### Crystals that contain aluminium: formation energy, maximum zone-centre phonon frequency without LO shift and Poisson's ratio

All values in the table below are results of calculations with SevenNet-l3i5 in SevenNet. They give the formation energy, maximum zone-centre phonon frequency without LO shift and Poisson's ratio of 11 crystals that contain aluminium.

```
crystal             formation energy (eV/atom)  max. phonon at Γ, no LO shift (cm⁻¹)  Poisson's ratio
Al2CoCu2 (R3m)                         -0.1065                                414.89             0.36
MnAl5Co2NiPt (Pm)                      -0.6674                                371.79             0.36
AlNiRu2 (Heusler)                      -0.1805                                274.47             0.39
BaAlGaO3F2 (P-62c)                     -2.8979                                746.91             0.30
AlAgTe2 (R-3m)                         -0.2093                                230.24             0.42
LiAlSn2O6 (R3)                         -1.9917                                670.62             0.27
TiAlAs2 (P-4m2)                        -0.3985                                279.08             0.41
Al3NiRhRu (P4mm)                       -0.8456                                362.42             0.37
Mg3Al2S6 (R3)                          -1.2484                                418.08             0.29
AlInCu2O4 (P-3m1)                      -1.5179                                741.19             0.35
AlCo4Ge (P-6m2)                        -0.2346                                360.24             0.36
```

A higher maximum zone-centre phonon frequency without LO shift goes, as a rule, with a lower Poisson's ratio. An exception is BaAlGaO3F2 compared with LiAlSn2O6. Although BaAlGaO3F2 has the higher maximum zone-centre phonon frequency without LO shift, 746.91 cm⁻¹ against 670.62 cm⁻¹, its Poisson's ratio of 0.30 is higher than the 0.27 of LiAlSn2O6. The 3 crystals that contain oxygen have a mean Poisson's ratio of 0.31. For the remaining crystals the mean is 0.37.

The calculations do not show which of these crystals can actually be prepared. Some have been described only theoretically.